Listed below are 13 crystals of space group P4mm that contain molybdenum with their maximum zone-centre phonon frequency without LO shift, mean nearest-neighbour distance and minimum optical phonon frequency. All values were computed with PET-OMat-S using UPET.

| crystal | max. phonon at Γ, no LO shift (cm⁻¹) | mean nearest-neighbour distance (Å) | min. optical phonon at Γ (cm⁻¹) |
|---|---|---|---|
| NbAlRhMo | 314 | 2.6974 | 74.9 |
| CuRhMo2 | 224 | 2.6345 | -67.2 |
| AlRhRuMo | 330 | 2.6063 | 131.8 |
| Ti2Cu5AgMo2 | 278 | 2.6053 | -116.4 |
| FeNiPtMo | 244 | 2.5991 | 105.8 |
| ScMnCoMo | 308 | 2.5864 | 103.0 |
| ZrHf2MoN4 | 625 | 2.1874 | 48.4 |
| Hf2WMoN4 | 590 | 2.1826 | 71.1 |
| Nb3Mo3CN5 | 631 | 2.1752 | 39.4 |
| Hf2VMoN4 | 643 | 2.0943 | -107.3 |
| NbCr2MoN2 | 571 | 2.0522 | 128.7 |
| ScMoN3 | 904 | 1.9211 | -100.6 |
| TiNbMo2O10 | 826 | 1.7738 | 88.4 |

Of the crystals listed, NbAlRhMo has the largest mean nearest-neighbour distance (2.6974 Å) and TiNbMo2O10 the smallest (1.7738 Å). Crystals with a larger mean nearest-neighbour distance tend to have a lower maximum zone-centre phonon frequency without LO shift. A deviation: NbAlRhMo has mean nearest-neighbour distance 2.6974 Å and maximum zone-centre phonon frequency without LO shift 314 cm⁻¹, while FeNiPtMo has mean nearest-neighbour distance 2.5991 Å and maximum zone-centre phonon frequency without LO shift 244 cm⁻¹. Although the mean nearest-neighbour distance of NbAlRhMo is larger, its maximum zone-centre phonon frequency without LO shift is higher.

Negative entries in the phonon frequency table are to be read as imaginary frequencies, and a structure that shows one is not stable in the given form.